Energy above the bulk, effective electron mass, ionisation energy and minimum direct gap of sheets that contain bismuth

We calculated the energy above the bulk, effective electron mass, ionisation energy and minimum direct gap of 7 sheets that contain bismuth. The method was PBE+D3(BJ), and the program was Quantum ESPRESSO.

| crystal | form | energy above the bulk (J/m²) | electron mass (mₑ) | ionisation energy (eV) | minimum direct gap (eV) |
|---|---|---|---|---|---|
| Bi2Te3 | 3 layers | 0.47 | 0.080 | 4.90 | 0.465 |
| Bi2TeSe2 | 2 layers | 0.44 | 0.091 | 5.51 | 0.729 |
| CaBiS2F | single layer | 0.67 | 0.111 | 4.95 | 0.790 |
| Bi2Sb4Te6Se3 | single layer | 0.44 | 0.100 | 5.04 | 1.044 |
| Bi2Sb4Te3Se6 | single layer | 0.41 | 0.101 | 5.50 | 1.133 |
| Bi2Se3 | single layer | 0.41 | 0.113 | 5.95 | 1.315 |
| BiBr3 | 2 layers | 0.18 | 0.467 | 7.09 | 2.872 |

The effective electron mass ranges from 0.080 mₑ for Bi2Te3 to 0.467 mₑ for BiBr3. In most cases, a crystal with a larger minimum direct gap also has a larger effective electron mass. This is a tendency, not a law.

Compare Bi2Sb4Te6Se3 and CaBiS2F: minimum direct gap 1.044 eV and 0.790 eV, effective electron mass 0.100 mₑ and 0.111 mₑ. Here the crystal with the larger minimum direct gap has the smaller effective electron mass, against the trend. Group the crystals that contain tellurium. There are 4 of them, with a mean effective electron mass of 0.093 mₑ. The others average 0.230 mₑ.